Calculated Drude plasma energy and density for crystals of three elements

Using the unnamed code with PBEsol, Drude plasma energy and density were calculated for 10 crystals of three elements. The table gives the results. Mean atomic mass follows from the chemical formula alone and is given for comparison.

```
crystal   structure  Drude plasma energy (eV)  density (g/cm³)  mean atomic mass (u)
Ga2CuIr      P4/mmm                       4.8             12.2                 98.80
Lu2AlSi2       Immm                       4.4              7.8                 86.62
TiTaC2          R3m                       4.4              7.9                 63.21
Al3RhRu2       Cmmm                       6.2              8.1                 64.33
Ta3MoSi2       Fmm2                       3.9             12.5                115.83
ZrNb2C3       P-3m1                       5.5              7.5                 52.18
TiNb2Ru3      P-3m1                       4.8              9.9                 89.48
AlRu2Mo      P4/mmm                       4.7              9.7                 81.27
InCu2Au      P4/mmm                       8.4             12.1                109.72
Ta2WN3        P-62m                       4.5             14.7                 97.96
```

Between Ta3MoSi2 (3.9 eV) and InCu2Au (8.4 eV) lies the whole spread of Drude plasma energy in this table. For these entries, Drude plasma energy and mean atomic mass appear unrelated. Averaged over the 3 crystals that contain tantalum, the Drude plasma energy is 4.3 eV, against 5.5 eV for the rest.